For 10 oxygen vacancies, the gap between filled and empty levels and defect formation energy were calculated with PBEsol, using VASP 6.6.1. The results are given in the following table.

```
crystal,crystal structure,defect,gap between filled and empty levels (eV),defect formation energy (eV)
MgSiO3,Pnma,"O vacancy (3-fold site), cell of 39 atoms",2.8,6.5
AlGaO3,Cm,"O vacancy (site 4 of 6), cell of 29 atoms",2.2,6.4
Ba2HfTiO6,Amm2,"O vacancy (next to 1 Hf and 1 Ti), cell of 29 atoms",0.0,6.2
SiGeN2O,Cm,"O vacancy (next to 2 Si), cell of 29 atoms",3.5,5.7
YScSi2O7,C2,"O vacancy (site 3 of 4), cell of 32 atoms",3.8,5.6
ZrSi3O8,P3,"O vacancy (site 3 of 4), cell of 35 atoms",4.8,5.3
Li2V2MnFeO8,C2/m,"O vacancy (next to 1 Fe, 1 Li and 1 V), cell of 41 atoms",0.0,5.3
Al2GaInO6,Cm,"O vacancy (next to 1 Al and 2 Ga), cell of 29 atoms",2.8,4.3
Li2MnO3,C2/m,"O vacancy (site 2 of 2), cell of 35 atoms",1.2,3.6
TeO2,P4_12_12,"O vacancy, cell of 23 atoms",1.5,2.7
```

In this table the defect formation energy and the gap between filled and empty levels show no clear relation. Averaged over the 4 crystals that contain silicon, the gap between filled and empty levels is 3.7 eV, against 1.3 eV for the remaining crystals.

The defects are neutral, and their energies refer to atoms exchanged with the pure elements.